The table lists 7 films that contain oxygen together with their minimum direct gap and ionisation energy. All values were calculated with LDA in GPAW 26.7.0. These results rest on structures relaxed with PBEsol, which is another method than the one used here.

```
crystal            crystal structure                     film  minimum direct gap (eV)  ionisation energy (eV)
TaAlO4(100)                     C2/m                   11.6 Å                    3.761                     8.0
Ge2N2O(010)                   Cmc2_1                    5.8 Å                    1.693                     6.6
TaAgO3(11-20)                   R-3c                   10.9 Å                    1.761                     6.0
CdO(11-20)                  wurtzite                    3.6 Å                    1.496                     6.0
ZrTiPb2O6(010)                  Amm2                    8.0 Å                    2.731                     5.7
Mg2Zn3SnO6(10-10)                  –  10 Å, Sn at the surface                    1.373                     5.6
AgBiO2(010)                     C2/m                    5.3 Å                    1.269                     5.1
```

TaAlO4(100) has the largest minimum direct gap in the table, 3.761 eV. At the other end, AgBiO2(010) has the smallest minimum direct gap, 1.269 eV. The ionisation energy and the minimum direct gap tend to move together. A crystal with a higher ionisation energy usually has a larger minimum direct gap as well. Not every pair fits. Compare Ge2N2O(010) (ionisation energy 6.6 eV, minimum direct gap 1.693 eV) with ZrTiPb2O6(010) (ionisation energy 5.7 eV, minimum direct gap 2.731 eV). The ionisation energy is higher for Ge2N2O(010), and yet the minimum direct gap is smaller.